### Surface energy and mean nearest-neighbour distance of films that contain selenium

We calculated surface energy and mean nearest-neighbour distance for 11 films that contain selenium with Stillinger-Weber. LAMMPS 22 Jul 2025 was used for all runs. The results are listed below.

```
crystal	crystal structure	film	surface energy (J/m²)	mean nearest-neighbour distance (Å)
Zn3TeSeS(010)	Cm	8.2 Å	0.89	2.429
ZnHgSeS(11-20)	R3m	8.1 Å	0.79	2.429
ZnCd2SeS2(010)	Imm2	6.1 Å	0.93	2.437
ZnCdSeS(11-20)	R3m	8.2 Å	0.86	2.437
ZnSe(11-20)	wurtzite	6.1 Å	0.95	2.455
Cd5SeS4(11-20)	R3m	8.5 Å	0.88	2.534
Cd3Hg2SeS4(11-20)	R3m	8.5 Å	0.78	2.536
Cd5Se2S3(11-20)	R3m	8.4 Å	0.85	2.544
ZnCdTeSe(11-20)	R3m	6.6 Å	0.75	2.547
Cd3Te2Se(010)	Imm2	20.6 Å	0.61	2.689
Cd2HgTe2Se(11-20)	P3m1	9.0 Å	0.55	2.710
```

For ZnSe(11-20) the surface energy is 0.95 J/m², the highest value here. For Cd2HgTe2Se(11-20) it is 0.55 J/m², the lowest value. The mean nearest-neighbour distance and the surface energy tend to move in opposite directions in this table. ZnSe(11-20) and ZnHgSeS(11-20) go against this tendency. ZnSe(11-20) has the larger mean nearest-neighbour distance of the two (2.455 Å against 2.429 Å). Yet its surface energy is higher: 0.95 J/m² against 0.79 J/m².